The table below gives the calculated formation energy, volume per atom, minimum optical phonon frequency and basal-plane lattice thermal conductivity at 300 K of 6 crystals of three elements, obtained with PBEsol in the unnamed plane-wave code.

```
crystal   structure  formation energy (eV/atom)  volume per atom (Å³)  min. optical phonon at Γ (cm⁻¹)  basal-plane lattice thermal conductivity at 300 K (W/(m K))
Hg5Te4Se        R3m                     -0.1495                33.346                            15.86                                                         1.46
CdPbAs2       I-42d                      0.0720                29.451                            34.46                                                         6.27
AlGa4Sb5      I-4m2                     -0.1170                28.663                            43.51                                                        26.66
CdSiP2        I-42d                     -0.2119                20.907                            63.94                                                        12.67
Al5GaN6        P3m1                     -1.3215                10.617                            96.71                                                       166.35
Ge2SiN4         R3m                     -0.4075                 9.387                           146.02                                                        42.26
```

The order by minimum optical phonon frequency is the reverse of the order by volume per atom, without exception. The minimum optical phonon frequency ranges from 15.86 cm⁻¹ for Hg5Te4Se to 146.02 cm⁻¹ for Ge2SiN4.